Overview of the calculated reflectance at 589 nm, extinction coefficient at 193 nm and refractive index at 193 nm of crystals with the cubic perovskite structure

The table collects the calculated reflectance at 589 nm, extinction coefficient at 193 nm and refractive index at 193 nm of 8 crystals with the cubic perovskite structure, obtained with r2SCAN (shifted to the G0W0@r2SCAN gap) as implemented in VASP 6.6.1. It should be kept in mind that the mean atomic mass follows from the formula and is not a calculated result.

```
crystal	reflectance at 589 nm (%)	extinction coefficient at 193 nm	mean atomic mass (u)	refractive index at 193 nm
HfPbO3	18.29	1.538	87	2.7
SnPbO3	15.51	1.343	75	2.1
PbZrO3	19.21	1.656	69	2.6
PbTiO3	20.21	1.468	61	2.7
CsCdF3	4.07	0.000	60	1.6
RbCdF3	3.17	0.000	51	1.5
KCdF3	2.72	0.000	42	1.5
NaCdF3	2.14	0.000	38	1.4
```

A mean extinction coefficient at 193 nm of 1.501 is obtained for the 4 crystals that contain lead, and one of 0.000 for the rest. A broad positive relation between extinction coefficient at 193 nm and reflectance at 589 nm is seen: the crystals with a higher extinction coefficient at 193 nm mostly show a higher reflectance at 589 nm. Counter to the trend, HfPbO3 shows a reflectance at 589 nm of 18.29 %, which is lower than the 20.21 % found for PbTiO3, even though HfPbO3 has the higher extinction coefficient at 193 nm (1.538 against 1.468).